**Computed longitudinal speed of sound, transverse speed of sound and minimum optical phonon frequency of selected crystals that contain oxygen**

For 9 crystals that contain oxygen, the longitudinal speed of sound, transverse speed of sound and minimum optical phonon frequency were calculated in UPET with PET-OMAD-S+D3(BJ). The results are tabulated here. The mean atomic mass is not a calculated result. It follows from the formula.

| crystal | structure | longitudinal speed of sound (km/s) | transverse speed of sound (km/s) | min. optical phonon at Γ (cm⁻¹) | mean atomic mass (u) |
|---|---|---|---|---|---|
| InAgW2O8 | P2 | 4.90 | 2.317 | 74.87 | 59.86 |
| GaBiTeO6 | P312 | 5.60 | 2.943 | 102.99 | 55.81 |
| InCuW2O8 | P2 | 5.13 | 2.477 | 85.94 | 56.17 |
| Li2BiAsO6 | R3 | 4.66 | 2.505 | 118.78 | 39.38 |
| AlInO3 | R3m | 7.34 | 3.873 | 183.43 | 37.96 |
| LiInW2O8 | P2 | 4.94 | 2.579 | 84.70 | 51.45 |
| GaBiSO6 | P312 | 6.23 | 3.278 | 96.35 | 45.20 |
| Li2NbBiO6 | R3 | 4.90 | 2.895 | 132.33 | 41.18 |
| BaTiO3 | cubic perovskite | 7.29 | 4.320 | -141.51 | 46.64 |

Li2BiAsO6 sits at the bottom in longitudinal speed of sound with 4.66 km/s. AlInO3 sits at the top with 7.34 km/s. Where the longitudinal speed of sound is higher, the transverse speed of sound is usually higher too. Compare InCuW2O8 and Li2NbBiO6: longitudinal speed of sound 5.13 km/s against 4.90 km/s, transverse speed of sound 2.477 km/s against 2.895 km/s. Despite the higher longitudinal speed of sound, InCuW2O8 has the lower transverse speed of sound. Averaged over the 3 crystals that contain lithium, the longitudinal speed of sound is 4.83 km/s. Averaged over the others, it is 6.08 km/s. The table lists phonon frequencies, with imaginary ones written as negative numbers. A single imaginary frequency is enough to show that the structure is not stable in this form.